Computed band gaps for crystals of three elements

Below: band gaps for 17 crystals of three elements, as calculated with v2-sregTM in VASP. Structures used here came from an earlier relaxation with HSE06. Mean atomic mass was not a result of the runs. It was worked out from each formula.

```
crystal   structure  band gap (eV)  mean atomic mass (u)
ZrSnO4        I-4m2           3.59                  45.7
SrW2O6         C2/m           1.49                  61.3
ZnSiN2       Pna2_1           3.44                  30.4
ZrSiO4        F-43m           4.87                  30.6
Ga2In3P5      I-4m2           1.17                  63.9
CaCu2Te2      P-3m1           1.18                  84.5
ZrTiO4        I-4m2           2.47                  33.8
Y2C3N6         C2/m           2.45                  27.1
CaSi2O5        C2/c           5.20                  22.0
AlWO4          C2/m           1.24                  45.8
MgSiAs2       I-42d           1.34                  50.6
CaCu2S2       P-3m1           1.27                  46.3
V2Zn2O7        C2/m           2.51                  31.3
BaZrO3       I4/mcm           3.38                  55.3
HfSiO4        F-43m           4.79                  45.1
CaCu2Se2      P-3m1           0.90                  65.0
BaMoO4       I4_1/a           4.36                  49.5
```

At the top of the range for band gap stood CaSi2O5 with 5.20 eV, and at the bottom stood CaCu2Se2 with 0.90 eV. In most cases, a crystal with a higher mean atomic mass showed a smaller band gap. Against this tendency, the band gap of BaMoO4 (4.36 eV) was larger than that of Y2C3N6 (2.45 eV), even though BaMoO4 had the higher mean atomic mass (49.5 u against 27.1 u). Averaged over the 3 crystals that contain copper, the band gap was 1.12 eV, against 3.02 eV for the rest. The series CaCu2S2 1.27 eV, CaCu2Se2 0.90 eV, CaCu2Te2 1.18 eV showed no steady rise or fall of the band gap down the group.